Here are 11 crystals that contain copper, each with its longitudinal speed of sound and density as calculated using r2SCAN in the unnamed code.

| crystal | structure | longitudinal speed of sound (km/s) | density (g/cm³) |
|---|---|---|---|
| Al2CuAg | P3m1 | 4.96 | 6.20 |
| Cu2O | Pn-3m | 4.70 | 6.21 |
| CuBr | zinc blende | 3.51 | 5.27 |
| AlCuIrRu | P4mm | 5.53 | 12.17 |
| Cu4SiGeTe6 | Cm | 3.94 | 5.87 |
| Ga2CuAgTe3Se | P1 | 3.78 | 5.83 |
| Cu2S | Pn-3m | 4.08 | 4.47 |
| Ti3Co4Cu | R-3m | 5.90 | 7.56 |
| Ga2CuAgTeSe3 | P1 | 3.99 | 5.69 |
| GaCuO2 | R-3m | 6.47 | 6.30 |
| Zn2AlCu5 | I4/mmm | 5.06 | 8.05 |

A higher density tends to go with a higher longitudinal speed of sound in this table. The trend is not without exceptions. The density of Ga2CuAgTe3Se is higher than that of Cu2S, 5.83 g/cm³ compared with 4.47 g/cm³, but the longitudinal speed of sound of Ga2CuAgTe3Se is lower: 3.78 km/s against 4.08 km/s. The same thing happens with AlCuIrRu and GaCuO2, whose densities are 12.17 g/cm³ and 6.30 g/cm³ respectively. Despite the higher density, AlCuIrRu ends up with a longitudinal speed of sound of 5.53 km/s, which is lower than the 6.47 km/s of GaCuO2. A similar density need not mean a similar longitudinal speed of sound. Cu2O and GaCuO2 are all but level on density, at 6.21 g/cm³ and 6.30 g/cm³, but their longitudinal speed of sound comes to 4.70 km/s and 6.47 km/s respectively. The 3 crystals that contain aluminium have a mean density of 8.81 g/cm³, against 5.90 g/cm³ for the rest. These results do not reveal whether each crystal can be produced in practice. A few of them exist only on paper.